### Point defects in crystals that contain titanium: change in volume per atom and density of states near the Fermi level

In this exercise we work with 9 point defects in crystals that contain titanium, whose change in volume per atom and density of states near the Fermi level were computed at the r2SCAN+D3(BJ) level in the unnamed code.

```
crystal       crystal structure                      defect  change in volume (%)  DOS within 0.4 eV of the Fermi level (states/eV per atom)
Ba3TiTa2O9                P-3m1   S-doped, cell of 45 atoms                   2.6                                                        0.3
ZrTiSe4                    P2/m                    12.5% Bi                   1.9                                                        0.4
Hf2TiTaSe8                 C2/m  Te-doped, cell of 36 atoms                   1.2                                                        0.4
TiRu                  CsCl type  Nb-doped, cell of 32 atoms                   0.6                                                        0.3
Ti3Ta3Cu2Ru4              P-3m1                    8.33% Sc                   0.5                                                        0.5
TiNbB2                     Amm2  Ta-doped, cell of 28 atoms                   0.5                                                        0.3
TiTe2                 CdI2 type  Ta-doped, cell of 27 atoms                   0.3                                                        0.5
TiSe2                      R-3m  Ta-doped, cell of 36 atoms                   0.0                                                        0.3
Hf2TiC3                  I4/mmm   N-doped, cell of 30 atoms                  −0.4                                                        0.1
```

Plotted against each other, change in volume per atom and density of states near the Fermi level would show no clear trend in this table. The change in volume per atom ranges from −0.4 % for N-doped Hf2TiC3 up to 2.6 % for S-doped Ba3TiTa2O9. Among the crystals, 3 contain tantalum. Their mean change in volume per atom is 1.4 %, while that of the others is 0.5 %.